The table gives minimum direct gaps of 6 crystals of space group P4/nmm. These are calculated values, obtained with PBE in SIESTA 5.4.2. All geometries come from a prior relaxation with r2SCAN. Note on the mass column: it is taken from the formula and was not calculated.

```
crystal  mean atomic mass (u)  minimum direct gap (eV)
KMnBi                     101                      0.7
NaMnBi                     96                      0.6
RbMnBi                    116                      0.6
YAlN2                      36                      0.3
CsMnBi                    132                      0.7
ScAlN2                     25                      0.2
```

Moving down the group in NaMnBi 0.6 eV, KMnBi 0.7 eV, RbMnBi 0.6 eV, CsMnBi 0.7 eV, the minimum direct gap shows no steady trend. The trend is positive. Crystals whose minimum direct gap is larger usually show a higher mean atomic mass. Compare KMnBi and RbMnBi. Minimum direct gap: 0.7 eV and 0.6 eV. Mean atomic mass: 101 u and 116 u. So KMnBi has the larger minimum direct gap but the lower mean atomic mass.